Below are 7 cadmium-doped crystals that contain tellurium. For each, distance to the site's neighbours and change in volume per atom were calculated with PET-MAD-S 1.6, using UPET.

| crystal | crystal structure | defect | mean distance to neighbours (Å) | change in volume (%) |
|---|---|---|---|---|
| Ag2HgSnTe2Se2 | Fmm2 | Cd-doped, cell of 32 atoms | 2.771 | −0.126 |
| Zn6Te5S | Cm | Cd-doped, cell of 36 atoms | 2.792 | 1.208 |
| Ga2HgTe4 | I-4 | Cd-doped, cell of 35 atoms | 2.806 | 0.843 |
| Zn4HgTe5 | I-4 | Cd-doped, cell of 40 atoms | 2.817 | 0.002 |
| GaInTe2 | R-3m | Cd-doped, cell of 52 atoms | 3.038 | −0.290 |
| GaIn3Te4 | P-1 | Cd-doped, cell of 32 atoms | 3.053 | −0.463 |
| PbTe | rock salt | Cd-doped, cell of 32 atoms | 3.168 | −1.259 |

The change in volume per atom is largest for Cd-doped Zn6Te5S (1.208 %) and smallest for Cd-doped PbTe (−1.259 %). Crystals with a larger distance to the site's neighbours mostly have a smaller change in volume per atom. Cd-doped Ga2HgTe4 and Cd-doped Ag2HgSnTe2Se2 break the trend. The distance to the site's neighbours is larger for Cd-doped Ga2HgTe4 (2.806 Å) than for Cd-doped Ag2HgSnTe2Se2 (2.771 Å). The change in volume per atom is larger for Cd-doped Ga2HgTe4 (0.843 %) than for Cd-doped Ag2HgSnTe2Se2 (−0.126 %).